## Tabulated transverse speed of sound, elastic constant C33 and elastic constant C12 of crystals that contain nickel

Listed below are 15 crystals that contain nickel together with their transverse speed of sound, elastic constant C33 and elastic constant C12, as calculated with MACE-MPA-0 using MACE.

```json
[
  {"crystal": "CoNiGe4", "structure": "R-3m", "transverse speed of sound (km/s)": 2.370, "C33 (GPa)": 179.4, "C12 (GPa)": 96.8},
  {"crystal": "Ni3PtRu3Ge4", "structure": "P3m1", "transverse speed of sound (km/s)": 2.061, "C33 (GPa)": 231.1, "C12 (GPa)": 198.5},
  {"crystal": "Ni2PdPt", "structure": "P4mm", "transverse speed of sound (km/s)": 2.454, "C33 (GPa)": 261.1, "C12 (GPa)": 118.7},
  {"crystal": "Co2NiRu", "structure": "R3m", "transverse speed of sound (km/s)": 3.501, "C33 (GPa)": 403.6, "C12 (GPa)": 163.9},
  {"crystal": "MnNi9PtRu", "structure": "P4mm", "transverse speed of sound (km/s)": 3.027, "C33 (GPa)": 279.0, "C12 (GPa)": 164.5},
  {"crystal": "NiSb", "structure": "NiAs type", "transverse speed of sound (km/s)": 2.605, "C33 (GPa)": 178.1, "C12 (GPa)": 90.0},
  {"crystal": "FeNiPd2", "structure": "P4/mmm", "transverse speed of sound (km/s)": 2.813, "C33 (GPa)": 208.9, "C12 (GPa)": 137.8},
  {"crystal": "In2Ni3Ag", "structure": "P6/mmm", "transverse speed of sound (km/s)": 2.039, "C33 (GPa)": 184.0, "C12 (GPa)": 83.1},
  {"crystal": "NiCu2Ru", "structure": "I4/mmm", "transverse speed of sound (km/s)": 2.562, "C33 (GPa)": 226.2, "C12 (GPa)": 178.2},
  {"crystal": "FeNi2Pd", "structure": "R3m", "transverse speed of sound (km/s)": 2.924, "C33 (GPa)": 351.5, "C12 (GPa)": 132.9},
  {"crystal": "NiRu5", "structure": "P-6m2", "transverse speed of sound (km/s)": 3.864, "C33 (GPa)": 514.2, "C12 (GPa)": 187.8},
  {"crystal": "Ni3Ru4", "structure": "I4/mmm", "transverse speed of sound (km/s)": 3.422, "C33 (GPa)": 357.3, "C12 (GPa)": 118.9},
  {"crystal": "FeCoNiPt", "structure": "P4/mmm", "transverse speed of sound (km/s)": 2.911, "C33 (GPa)": 325.8, "C12 (GPa)": 164.6},
  {"crystal": "Zr4NiPt3Ge4", "structure": "R3m", "transverse speed of sound (km/s)": 2.472, "C33 (GPa)": 263.5, "C12 (GPa)": 126.7},
  {"crystal": "AlCoNi", "structure": "half-Heusler", "transverse speed of sound (km/s)": 1.785, "C33 (GPa)": 148.8, "C12 (GPa)": 112.8}
]
```

The table shows a tendency for the elastic constant C33 to be higher in crystals whose transverse speed of sound is higher. The comparison of NiSb with Ni3PtRu3Ge4 departs from the trend: the transverse speed of sound is 2.605 km/s for NiSb and 2.061 km/s for Ni3PtRu3Ge4, but the elastic constant C33 is 178.1 GPa and 231.1 GPa, so NiSb has the lower value. The trend also fails for FeNiPd2 relative to Ni2PdPt. Although the transverse speed of sound of FeNiPd2, at 2.813 km/s, is higher than the 2.454 km/s of Ni2PdPt, the elastic constant C33 of FeNiPd2 is lower, with 208.9 GPa compared with 261.1 GPa. Of the crystals in the table, 6 contain ruthenium. Their mean transverse speed of sound is 3.073 km/s, against 2.486 km/s for the others. The highest transverse speed of sound in the table belongs to NiRu5 (3.864 km/s), the lowest to AlCoNi (1.785 km/s).